Calculated density of states near the Fermi level, degree of spin polarisation near the Fermi level and basal-plane product of resistivity and mean free path for crystals of two elements

The table gives density of states near the Fermi level, degree of spin polarisation near the Fermi level and basal-plane product of resistivity and mean free path for 6 crystals of two elements, calculated with PBEsol in VASP. Mean atomic mass needs no calculation and is derived from the formula.

| crystal | structure | DOS within 0.2 eV of the Fermi level (states/eV per atom) | degree of spin polarisation (%) | basal-plane product of resistivity and mean free path (×10⁻¹⁶ Ω m²) | mean atomic mass (u) |
|---|---|---|---|---|---|
| Co3Pd | P-6m2 | 0.987 | 66.97 | 6.698 | 71 |
| Ni2Pt | I4/mmm | 1.587 | 65.47 | 4.528 | 104 |
| FePd3 | P4/mmm | 0.789 | 38.63 | 5.788 | 94 |
| AlCo3 | P-6m2 | 0.760 | 29.63 | 7.400 | 51 |
| NiIr | P3m1 | 1.528 | 14.30 | 5.246 | 125 |
| CoRu2 | CdI2 type | 1.365 | 1.48 | 3.892 | 87 |

The largest basal-plane product of resistivity and mean free path is that of AlCo3, at 7.400 ×10⁻¹⁶ Ω m², and the smallest is that of CoRu2, at 3.892 ×10⁻¹⁶ Ω m². Where the basal-plane product of resistivity and mean free path is larger, the density of states near the Fermi level is mostly lower. The tendency fails for Co3Pd and FePd3: basal-plane product of resistivity and mean free path 6.698 ×10⁻¹⁶ Ω m² against 5.788 ×10⁻¹⁶ Ω m², density of states near the Fermi level 0.987 states/eV per atom against 0.789 states/eV per atom. The crystal with the larger basal-plane product of resistivity and mean free path, Co3Pd, has the higher density of states near the Fermi level.